This table gives the mean nearest-neighbour distance and work function of 16 single layers. The figures were calculated, using LDA within SIESTA.

```
crystal    mean nearest-neighbour distance (Å)  work function (eV)
VMoS4                                   2.3418                 6.2
ZrSnSe4                                 2.6882                 6.1
ZrSnSe2S2                               2.5661                 6.1
TaSeS                                   2.4908                 6.0
TiSnSe4                                 2.5797                 5.9
NbSnS4                                  2.4781                 5.8
TaMoSe4                                 2.5530                 5.7
TaSnSe4                                 2.6038                 5.6
NbCrSe4                                 2.4950                 5.3
ZrTaSe4                                 2.6006                 5.2
HfWTe4                                  2.7620                 5.2
HfVTe4                                  2.7398                 5.1
PtTeSe                                  2.6002                 5.0
HfTeSe2                                 2.6723                 4.9
Bi3Se4                                  2.8971                 4.8
ReMoTe4                                 2.6905                 4.5
```

The work function and the mean nearest-neighbour distance tend to move in opposite directions: a larger work function mostly goes with a smaller mean nearest-neighbour distance. Compare ZrSnSe4 with NbCrSe4. The work function is 6.1 eV for ZrSnSe4 and 5.3 eV for NbCrSe4, so ZrSnSe4 has the larger work function, but its mean nearest-neighbour distance is larger: 2.6882 Å against 2.4950 Å. The mean work function is 4.9 eV among the 5 crystals that contain tellurium and 5.7 eV among those that do not. The largest work function in the table belongs to VMoS4, at 6.2 eV, and the smallest to ReMoTe4, at 4.5 eV.